### Volume per atom and density of crystals of space group P4/mmm that contain tin

For 9 crystals of space group P4/mmm that contain tin, the table gives the volume per atom and density. These values come from calculations with PBEsol, carried out in the unnamed code. The column for mean atomic mass is determined by the formula alone, not by the calculations.

```
crystal     mean atomic mass (u)  volume per atom (Å³)  density (g/cm³)
SrTi2SnO6                  39.81                11.826             5.59
Ba3Hf2SnO9                 68.78                14.250             8.01
Sn3PbSe2S2                 98.17                25.534             6.38
CuPd2Sn                    98.77                15.109            10.86
InCuSn2                   103.95                22.201             7.77
AgPd2Sn                   109.86                16.434            11.10
InSn                      116.76                25.997             7.46
SnPbSe2                   120.96                27.433             7.32
AuPd2Sn                   132.13                16.529            13.27
```

Of all the crystals listed, SnPbSe2 has the largest volume per atom (27.433 Å³) and SrTi2SnO6 the smallest (11.826 Å³). As a rule, though not a strict one, the crystals with a higher mean atomic mass are also those with a larger volume per atom. AgPd2Sn does not fit this tendency: its mean atomic mass is higher than that of Sn3PbSe2S2 (109.86 u against 98.17 u), yet its volume per atom is smaller (16.434 Å³ against 25.534 Å³). Grouping by whether they contain palladium, we find a mean volume per atom of 16.024 Å³ for the 3 that do and 21.207 Å³ for those that do not.